**Point defects in crystals that contain phosphorus: density of states near the Fermi level, defect formation energy and maximum shift of a host atom**

The table lists the density of states near the Fermi level, defect formation energy and maximum shift of a host atom of 11 point defects in crystals that contain phosphorus, which we calculate with PBEsol in the unnamed code.

| crystal | crystal structure | defect | DOS within 0.4 eV of the Fermi level (states/eV per atom) | defect formation energy (eV) | max. shift of a host atom (Å) |
|---|---|---|---|---|---|
| V5P3N | P6_3/mcm | O interstitial, cell of 37 atoms | 0.81 | 2.27 | 0.66 |
| Nb3P2C | R32 | C-on-P antisite, cell of 24 atoms | 0.63 | 2.03 | 0.21 |
| GaNi7P2 | I4/mmm | Ni vacancy (10-fold site), cell of 49 atoms | 0.54 | 1.11 | 0.08 |
| LiNi2P2 | I4/mmm | Ni vacancy, cell of 24 atoms | 0.51 | 1.42 | 0.08 |
| Ta2WMoP4 | Amm2 | C interstitial, cell of 25 atoms | 0.33 | 3.53 | 0.16 |
| TaNbP2 | Cm | P vacancy (site 2 of 6), cell of 35 atoms | 0.31 | 4.53 | 0.05 |
| Ag2P2O7 | C2/m | O vacancy (site 2 of 3), cell of 32 atoms | 0.31 | 3.03 | 0.29 |
| WP2 | C2/m | W vacancy, cell of 35 atoms | 0.29 | 1.34 | 0.19 |
| Ta2AsP | P-6m2 | P vacancy, cell of 35 atoms | 0.27 | 4.90 | 0.03 |
| Ga5PN4 | R3m | Ga vacancy (site 2 of 5), cell of 29 atoms | 0.27 | 5.79 | 0.28 |
| Ga4In2Sb3P3 | Pmm2 | Sb-on-In antisite, cell of 24 atoms | 0.18 | 1.45 | 0.26 |

- The O interstitial in V5P3N shows the largest maximum shift of a host atom in the table (0.66 Å), while the P vacancy in Ta2AsP shows the smallest (0.03 Å).
- We find no clear link between the density of states near the Fermi level and the maximum shift of a host atom in this set.
- The 3 crystals that contain tantalum have a mean maximum shift of a host atom of 0.08 Å, the others one of 0.26 Å.

The energies given are for neutral defects and for exchange of atoms with the pure elements.